## Computed maximum shift of a host atom and defect formation energy of point defects in crystals that contain zinc

Below are 10 point defects in crystals that contain zinc. For each one, the table shows the maximum shift of a host atom and defect formation energy that come out of our PET-OMat-S calculations in UPET.

```
crystal,crystal structure,defect,max. shift of a host atom (Å),defect formation energy (eV)
Mg3Zn3SeS5,P3m1,"Se-on-S antisite (site 5 of 5), cell of 36 atoms",0.11,0.20
Zn4CdSe5,R3m,"Cd-on-Zn antisite (site 2 of 4), cell of 30 atoms",0.16,0.23
Zn2GeO4,I-42d,"Zn vacancy, cell of 27 atoms",0.16,6.15
ZnCd2S3,Cmc2_1,"Cd-on-Zn antisite, cell of 24 atoms",0.17,0.35
MgZnCdS3,P3m1,"Zn vacancy, cell of 23 atoms",0.17,4.05
Zn2GeSnN4,Pc,"Zn vacancy (site 2 of 2), cell of 31 atoms",0.19,4.75
ZnCdTe2,R3m,"Cd-on-Te antisite (next to 3 Cd and 1 Zn), cell of 28 atoms",0.20,2.68
MgZnGe2O6,Pmc2_1,"Zn vacancy, cell of 39 atoms",0.23,5.17
Mg3ZnIn2,P-62m,"B interstitial, cell of 37 atoms",0.24,1.74
MgZn2CdO4,Pm,"Mg interstitial, cell of 33 atoms",1.17,-0.99
```

The defect formation energy runs from -0.99 eV for the Mg interstitial in MgZn2CdO4 up to 6.15 eV for the Zn vacancy in Zn2GeO4. In this table, maximum shift of a host atom and defect formation energy don't track each other in any clear way. Group the 3 crystals that contain germanium together, and their mean defect formation energy comes to 5.36 eV. The rest come to 1.18 eV.

We treat all defects as neutral, and we take their energies for atoms exchanged with the pure elements.